Table of mean nearest-neighbour distance, work function and density of states near the Fermi level for films with (001) faces

We calculated the mean nearest-neighbour distance, work function and density of states near the Fermi level of 14 films with (001) faces. The method was PBE, and the program was Quantum ESPRESSO. The results are in the table.

| crystal | crystal structure | film | mean nearest-neighbour distance (Å) | work function (eV) | DOS within 0.2 eV of the Fermi level (states/eV per atom) |
|---|---|---|---|---|---|
| ScP(001) | rock salt | 15.9 Å | 2.628 | 4.42 | 0.118 |
| TiN(001) | rock salt | 19.1 Å | 2.085 | 2.93 | 0.413 |
| SnP(001) | rock salt | 11.2 Å | 2.712 | 4.49 | 0.443 |
| TiSi2(001) | Cmcm | 7.2 Å | 2.466 | 4.44 | 0.458 |
| VO2(001) | rutile | 5.7 Å | 1.780 | 4.86 | 0.501 |
| InP(001) | rock salt | 13.6 Å | 2.736 | 4.60 | 0.572 |
| MnB(001) | – | 8 Å, Mn at the surface | 1.935 | 4.82 | 0.668 |
| NiCu3Ir(001) | – | 13 Å, Ir at the surface | 2.508 | 5.34 | 1.006 |
| TiGe2(001) | Fddd | 6.6 Å | 2.651 | 3.97 | 1.048 |
| Nb(001) | – | 12 Å, Nb at the surface | 2.802 | 3.56 | 1.321 |
| Ti3Al2Cu(001) | P2/m | 6.8 Å | 2.619 | 4.42 | 1.345 |
| Cu2Ru3(001) | – | 10 Å, Cu at the surface | 2.627 | 4.40 | 1.367 |
| Co(001) | fcc | 5.3 Å | 2.462 | 4.69 | 1.534 |
| Pt(001) | fcc | 13.9 Å | 2.783 | 5.70 | 1.974 |

Nb(001) had the largest mean nearest-neighbour distance in the table, 2.802 Å. VO2(001) had the smallest, 1.780 Å. In these crystals, the mean nearest-neighbour distance did not follow the density of states near the Fermi level in any clear way.